Here 10 crystals of space group P-3m1 are set side by side by their net spin moment per atom and degree of spin polarisation near the Fermi level. Every value was computed with r2SCAN using VASP 6.6.1. All values refer to crystal structures that were relaxed beforehand with PBEsol.

| crystal | net moment per atom (μB) | degree of spin polarisation (%) |
|---|---|---|
| Cs2HfVBr6 | 0.10 | 99.86 |
| Hf2VO6 | 0.11 | 100.00 |
| Ba2TiMnSe6 | 0.29 | 3.27 |
| TiCo | 0.79 | 46.12 |
| Co3Cu2 | 1.03 | 49.56 |
| EuAl2Si2 | 1.38 | 86.14 |
| CaMn2Sb2 | 1.71 | 30.42 |
| Fe3Co2Pd | 2.19 | 71.87 |
| Fe3Co2Ni | 2.22 | 75.83 |
| Fe3Co2Pt | 2.22 | 67.58 |

The highest degree of spin polarisation near the Fermi level in the table belongs to Hf2VO6, at 100.00 %, while Ba2TiMnSe6 sits at the other end with 3.27 %. In this set of crystals, the net spin moment per atom does not appear to depend in any clear way on the degree of spin polarisation near the Fermi level. Going down the group for one element while the rest stays fixed pushes the degree of spin polarisation near the Fermi level downwards without interruption: Fe3Co2Ni 75.83 %, Fe3Co2Pd 71.87 %, Fe3Co2Pt 67.58 %.